# Crystals that contain sulfur: band gaps

The table holds calculated band gaps. It covers 8 crystals that contain sulfur. The method is PBEsol+D3(BJ), and the program is GPAW. The structures used here come from an earlier relaxation with PBE+D3(BJ). Unlike the other columns, the mean atomic mass needs no calculation. It is fixed by the formula.

```
crystal              mean atomic mass (u)  band gap (eV)
Bi2Sb2Se3S3 (Pm)                       99           0.29
Sn2TeSe2S (P2/m)                       93           0.00
Sn2TeSe2S (P3m1)                       93           0.00
Ga12Te9Se2S (P31m)                     91           0.30
Ga2In2TeSeS2 (P31m)                    80           0.00
InS (P6_3mc)                           73           0.64
CdS (NiAs type)                        72           0.56
GaS (R-3m)                             51           1.41
```

- Where the mean atomic mass is higher, the band gap is usually smaller.
- Bi2Sb2Se3S3 and Ga2In2TeSeS2 run against this tendency. The mean atomic mass of Bi2Sb2Se3S3 is higher, at 99 u against 80 u. Yet its band gap is larger, at 0.29 eV against 0.00 eV.
- For the 5 crystals that contain selenium, the band gap averages 0.12 eV. For all others it averages 0.87 eV.